# Computed elastic constant C44, Poisson's ratio, elastic constant C12 and density of states near the Fermi level of crystals that contain platinum

Given below: elastic constant C44, Poisson's ratio, elastic constant C12 and density of states near the Fermi level of 15 crystals that contain platinum. All values were calculated with r2SCAN, using VASP.

| crystal | structure | C44 (GPa) | Poisson's ratio | C12 (GPa) | DOS within 0.2 eV of the Fermi level (states/eV per atom) |
|---|---|---|---|---|---|
| TiAlCuPt | F-43m | 97.6 | 0.3780 | 170 | 0.36 |
| InPt3 | Cu3Au type | 89.7 | 0.3542 | 187 | 0.73 |
| CoPtSi | half-Heusler | 63.8 | 0.3332 | 140 | 0.44 |
| AlPt3 | Cu3Au type | 123.9 | 0.3188 | 198 | 0.65 |
| HgPt | P4/mmm | 36.8 | 0.4000 | 115 | 0.26 |
| TaPt | P4/mmm | 160.0 | 0.2974 | 109 | 0.51 |
| PtIrSi | half-Heusler | 67.4 | 0.3302 | 144 | 0.28 |
| TiPt3 | Cu3Au type | 146.6 | 0.3016 | 202 | 0.35 |
| MnPt | P4/mmm | 108.7 | 0.3074 | 101 | 0.23 |
| PtAs | NiAs type | 8.6 | 0.4314 | 133 | 0.48 |
| ZrPt3 | Cu3Au type | 128.7 | 0.2986 | 181 | 0.16 |
| Pt3Pb | Cu3Au type | 57.4 | 0.3888 | 172 | 0.26 |
| SrPt2O6 | P-31m | 36.9 | 0.3374 | 125 | 1.00 |
| PtW3 | Pm-3n | 66.2 | 0.3449 | 171 | 0.87 |
| PtRu3 | Cu3Au type | 243.1 | 0.2410 | 221 | 0.97 |

Elastic constant C44 and Poisson's ratio mostly run opposite: a higher elastic constant C44 usually means a lower Poisson's ratio. Counterexample: TiAlCuPt and CoPtSi. Elastic constant C44: 97.6 GPa and 63.8 GPa. Poisson's ratio: 0.3780 and 0.3332. So TiAlCuPt has the higher elastic constant C44 and yet the higher Poisson's ratio. The tendency fails for InPt3 and SrPt2O6 too: with 89.7 GPa against 36.9 GPa, InPt3 has the higher elastic constant C44, but with 0.3542 against 0.3374, its Poisson's ratio is higher than that of SrPt2O6. PtAs has the highest Poisson's ratio in the table, 0.4314, and PtRu3 the lowest, 0.2410.